The values in the table below are the density and volume per atom of 9 crystals of space group P2_1/m, calculated with PET-MAD-S 1.6+D3(BJ) using UPET. I included the mean atomic mass, though it comes from the formula alone and not from the calculations.

| crystal | density (g/cm³) | volume per atom (Å³) | mean atomic mass (u) |
|---|---|---|---|
| NaHO | 2.3 | 9.577 | 13.3 |
| SnH9C3Cl | 2.0 | 11.791 | 14.2 |
| NaHS | 1.9 | 16.410 | 18.7 |
| KClO3 | 2.5 | 16.588 | 24.5 |
| TiS3 | 3.2 | 18.404 | 36.0 |
| Sc2InN3 | 5.9 | 11.604 | 41.1 |
| ZrS3 | 3.7 | 20.834 | 46.9 |
| HfS3 | 5.6 | 20.325 | 68.7 |
| In2SeS | 5.6 | 25.073 | 85.2 |

In2SeS comes out with the largest volume per atom in the table (25.073 Å³), and NaHO with the smallest volume per atom (9.577 Å³). The mean atomic mass and the volume per atom broadly go together here, so that a higher mean atomic mass usually comes with a larger volume per atom. Sc2InN3 and NaHS go against the trend. With a mean atomic mass of 41.1 u, Sc2InN3 lies above NaHS at 18.7 u, while its volume per atom is smaller, at 11.604 Å³ against 16.410 Å³. The mean volume per atom is 20.209 Å³ for the 5 crystals that contain sulfur and 12.390 Å³ for all the others. The series TiS3 18.404 Å³, ZrS3 20.834 Å³, HfS3 20.325 Å³, in which a single element is replaced by the next one down its group, shows the volume per atom going up at some steps and down at others.